## A comparison of maximum zone-centre phonon frequency without LO shift and lattice parameter a across crystals of space group P4/mmm that contain selenium

Calculations with PBE in VASP provide the maximum zone-centre phonon frequency without LO shift and lattice parameter a of 10 crystals of space group P4/mmm that contain selenium, which are set out in the table below. It should be kept in mind that such calculations do not establish whether every one of these crystals can be synthesised, and some are known only as hypothetical structures.

```
crystal     max. phonon at Γ, no LO shift (cm⁻¹)   a (Å)
WSeO2                                     589.45  3.8105
Li6Se2ICl                                 542.70  4.8568
Pb6TeSe2S3                                187.80  4.3947
GaTlSeS                                   179.41  3.9772
AlPbAsSe                                  175.55  4.1236
GaAuTeSe                                  172.16  4.0359
GaInTeSe                                  155.15  4.2824
Ge2SeS                                    122.48  3.9285
SnPbSeS                                    98.34  4.2639
Sn2SeS                                     93.24  4.2110
```

For the crystals considered here, knowing the maximum zone-centre phonon frequency without LO shift says little about the lattice parameter a, as no consistent relation between them can be seen. For the 5 crystals that contain sulfur, the maximum zone-centre phonon frequency without LO shift averages 136.25 cm⁻¹, whereas for the remaining crystals it averages 327.00 cm⁻¹. Of all the crystals listed, WSeO2 shows the highest maximum zone-centre phonon frequency without LO shift (589.45 cm⁻¹), while the lowest maximum zone-centre phonon frequency without LO shift belongs to Sn2SeS (93.24 cm⁻¹).